## Tabulated substitution energy, change in volume per atom and distance to the site's neighbours of zinc-doped crystals

For 10 zinc-doped crystals, the substitution energy, change in volume per atom and distance to the site's neighbours were calculated with r2SCAN+D3(BJ) in the unnamed plane-wave code. The results are given in the following table.

| crystal | crystal structure | defect | substitution energy (eV) | change in volume (%) | mean distance to neighbours (Å) |
|---|---|---|---|---|---|
| InB2N3 | P3m1 | Zn-doped, cell of 48 atoms | -1.93 | -2.34 | 1.9580 |
| Mg2Ga3Ru | R-3m | Zn-doped, cell of 24 atoms | -0.01 | -0.39 | 2.7859 |
| Al3GaP2N2 | P3m1 | Zn-doped, cell of 32 atoms | 0.28 | -0.78 | 2.1136 |
| GaInAs2 | P3m1 | Zn-doped, cell of 32 atoms | 0.38 | -1.85 | 2.4271 |
| In3Te4 | R-3m | Zn-doped, cell of 28 atoms | 0.42 | -1.35 | 2.9126 |
| Ti3In | P6_3/mmc | Zn-doped, cell of 24 atoms | 0.54 | -1.60 | 2.8603 |
| Nb2GaC | P6_3/mmc | Zn-doped, cell of 32 atoms | 0.64 | 0.06 | 2.9701 |
| BaMgAgGe2 | I-4m2 | Zn-doped, cell of 45 atoms | 0.72 | 0.09 | 2.6959 |
| ScGaCu2O4 | P-3m1 | Zn-doped, cell of 32 atoms | 1.61 | 0.82 | 2.1124 |
| AlIn3N4 | Pm | Zn-doped, cell of 32 atoms | 4.26 | 0.93 | 2.0762 |

In general, crystals with a higher substitution energy also have a larger change in volume per atom, although the relation is not strict. One exception is Zn-doped Ti3In, compared with Zn-doped Mg2Ga3Ru. Although the substitution energy of Zn-doped Ti3In is higher (0.54 eV against -0.01 eV), its change in volume per atom (-1.60 %) is smaller than that of Zn-doped Mg2Ga3Ru (-0.39 %). Separating the 5 crystals that contain indium from the rest gives mean changes in volume per atom of -1.24 % and -0.04 %, respectively.

The defects are treated as neutral, and the energies are referenced to the pure elements as the source and sink of atoms.